**Computed maximum gap near the Fermi level and maximum atomic spin moment of point defects in crystals that contain calcium**

Each of the 7 point defects in crystals that contain calcium in the table has been treated with HSE06 in VASP, and the maximum gap near the Fermi level and maximum atomic spin moment given there are the results of these calculations. Relaxation of the crystal structures had been carried out with r2SCAN before the present calculations.

\begin{tabular}{lrrrr}
\hline
crystal & crystal structure & defect & max. gap near the Fermi level (eV) & max. spin moment of an atom (μB) \\
\hline
Ca3SnO & Pm-3m & Bi-doped, cell of 40 atoms & 0.23 & 0.0 \\
CaBr2 & – & Br vacancy, sheet, cell of 35 atoms & 3.98 & 0.1 \\
CaSnO3 & R-3 & 12.5\% Ga & 4.26 & 0.1 \\
CaWO4 & I4\_1/a & 12.5\% Bi & 4.32 & 0.3 \\
CaSiO3 & cubic perovskite & Bi-doped, cell of 40 atoms & 3.55 & 0.4 \\
CaCdC2O6 & R-3 & Ag-doped, cell of 40 atoms & 3.85 & 0.5 \\
CaCrF4 & I4/mcm & Cl-doped, cell of 24 atoms & 4.15 & 3.7 \\
\hline
\end{tabular}

The largest maximum gap near the Fermi level in the table, 4.32 eV, belongs to CaWO4 with 12.5% Bi, whereas Bi-doped Ca3SnO has the smallest, 0.23 eV. Ordering the crystals by maximum atomic spin moment does not bring any clear order into their values of maximum gap near the Fermi level.